The table lists the formation energy and density of 17 crystals that contain rhodium, as calculated with LDA in VASP.

\begin{tabular}{lrrr}
\hline
crystal & structure & formation energy (eV/atom) & density (g/cm³) \\
\hline
CoRh & CsCl type & 0.264 & 11.25 \\
CoRh & R-3m & 0.102 & 11.41 \\
MnRh3B2C2 & P-6m2 & 0.060 & 9.15 \\
Na4HgRh2Si & R3m & 0.043 & 6.52 \\
RhRu2 & C2/c & -0.003 & 12.83 \\
Cd4HgRh2Si & R3m & -0.042 & 9.86 \\
AlCuRh & half-Heusler & -0.095 & 7.42 \\
Rh3OsB8 & Amm2 & -0.146 & 9.07 \\
Rh2WMo & P4/mmm & -0.204 & 14.30 \\
Rh2W & Cmcm & -0.243 & 15.59 \\
Ta4Al11Rh & C222 & -0.345 & 7.67 \\
Mg2AgRh & Heusler & -0.374 & 7.02 \\
AuRhSn2 & P-3m1 & -0.394 & 11.23 \\
AlCuRh2 & P4/mmm & -0.519 & 9.81 \\
Al3Rh & P6\_3/mmc & -0.653 & 5.14 \\
SrRhGe3 & I4mm & -0.654 & 6.99 \\
HfRhSb & half-Heusler & -0.978 & 11.31 \\
\hline
\end{tabular}

No systematic connection is found between the density and the formation energy of the crystals listed. The density ranges from 5.14 g/cm³ for Al3Rh to 15.59 g/cm³ for Rh2W.